Calculated density and net spin moment per atom of crystals that contain iron

The table gives the density and net spin moment per atom of 15 crystals that contain iron, all of which I computed at the PBE level using VASP.

| crystal | density (g/cm³) | net moment per atom (μB) |
|---|---|---|
| FeCo (P2_1/m) | 8.4 | 2.18 |
| Fe3Co2Pt (Imma) | 10.7 | 2.03 |
| MnFe7 (Cmmm) | 8.2 | 2.01 |
| FePt (WC type) | 14.8 | 1.57 |
| FeNi2 (Cmcm) | 8.6 | 1.33 |
| FePd2 (P-3m1) | 10.3 | 1.21 |
| Fe2CuPdN (P4/mmm) | 8.4 | 1.10 |
| FeNiPdPt (Cmmm) | 12.6 | 1.06 |
| Fe5CoSe6 (P-3m1) | 7.1 | 1.06 |
| La2MnFeO6 (Fm-3m) | 6.8 | 0.70 |
| FePd3B2 (Fmm2) | 9.6 | 0.43 |
| SrFeNO2 (P4/mmm) | 5.5 | 0.42 |
| ZnFe2Se4 (spinel) | 6.1 | 0.29 |
| ZnFeO2 (Pmmm) | 6.3 | 0.00 |
| FeHO2 (Pnma) | 4.2 | 0.00 |

In general, the net spin moment per atom is larger where the density is higher, although the trend is not strict. An exception is found for FeNiPdPt and FeCo: the density of FeNiPdPt is higher (12.6 g/cm³ against 8.4 g/cm³), yet its net spin moment per atom is smaller (1.06 μB against 2.18 μB). Averaged over the 4 crystals that contain oxygen, the net spin moment per atom is 0.28 μB. The remaining crystals average 1.30 μB.